Calculated values of gap between filled and empty levels and substitution energy for point defects in crystals that contain bromine

For 8 point defects in crystals that contain bromine, the gap between filled and empty levels and substitution energy were calculated with r2SCAN using VASP. The results are given in the table below.

| crystal | crystal structure | defect | gap between filled and empty levels (eV) | substitution energy (eV) |
|---|---|---|---|---|
| PbSbS2Br | C2/m | Cl-doped, cell of 30 atoms | 0.00 | −0.33 |
| KBr | CsCl type | Cl-doped, cell of 32 atoms | 4.81 | −0.24 |
| CsAg2Br3 | Cmcm | Cl-doped, cell of 24 atoms | 2.63 | −0.12 |
| Cu2HgBr4 | I-42m | Ag-doped, cell of 35 atoms | 0.00 | −0.06 |
| CsCdBr3 | P6_3/mmc | In-doped, cell of 30 atoms | 0.48 | 0.98 |
| Ag3SBr | R3 | As-doped, cell of 35 atoms | 0.00 | 1.56 |
| CdSbS2Br | C2/m | Bi-doped, cell of 30 atoms | 0.00 | 1.72 |
| LiBr | wurtzite | Cu-doped, cell of 36 atoms | 3.42 | 2.90 |

Grouping the crystals showed that the 3 that contain sulfur had an average gap between filled and empty levels of 0.00 eV, while the remaining ones had an average of 2.27 eV. The substitution energy and the gap between filled and empty levels did not show any consistent trend with respect to each other in this set.

Defect energies were calculated for neutral defects, with atoms exchanged with the pure elements.